Comparison of crystals of space group Cm that contain nitrogen by band gaps

We calculated the band gaps for 14 crystals of space group Cm that contain nitrogen using vdW-DF-cx in SIESTA, and the results are gathered in the table. Structures were relaxed with PBEsol first, and the properties were then calculated on those fixed structures with a different method. The mean atomic mass is not a calculated result. It follows directly from the chemical formula.

```json
[
  {"crystal": "Mg2Be4P3N", "band gap (eV)": 0.57, "mean atomic mass (u)": 19.2},
  {"crystal": "AlB5As3N3", "band gap (eV)": 0.00, "mean atomic mass (u)": 29.0},
  {"crystal": "Al4GaInN6", "band gap (eV)": 2.58, "mean atomic mass (u)": 31.4},
  {"crystal": "Sc4InBN6", "band gap (eV)": 1.22, "mean atomic mass (u)": 32.5},
  {"crystal": "GaB5As3N3", "band gap (eV)": 0.00, "mean atomic mass (u)": 32.5},
  {"crystal": "Sc4AlInN6", "band gap (eV)": 0.80, "mean atomic mass (u)": 33.8},
  {"crystal": "InB5As3N3", "band gap (eV)": 0.00, "mean atomic mass (u)": 36.3},
  {"crystal": "Y2Sc2AlN5", "band gap (eV)": 0.39, "mean atomic mass (u)": 36.5},
  {"crystal": "Sc4GaInN6", "band gap (eV)": 0.97, "mean atomic mass (u)": 37.4},
  {"crystal": "YSc4InN6", "band gap (eV)": 0.47, "mean atomic mass (u)": 39.0},
  {"crystal": "YScGaN3", "band gap (eV)": 0.74, "mean atomic mass (u)": 40.9},
  {"crystal": "AlGaIn2N4", "band gap (eV)": 0.97, "mean atomic mass (u)": 47.8},
  {"crystal": "Ga3AsPN", "band gap (eV)": 0.00, "mean atomic mass (u)": 54.8},
  {"crystal": "ZrTa2Nb3N6", "band gap (eV)": 0.00, "mean atomic mass (u)": 68.0}
]
```

Among these crystals, 4 contain arsenic. Their mean band gap is 0.00 eV, while the rest have a mean band gap of 0.87 eV. If you sort the entries by band gap, the mean atomic mass does not follow any clear pattern.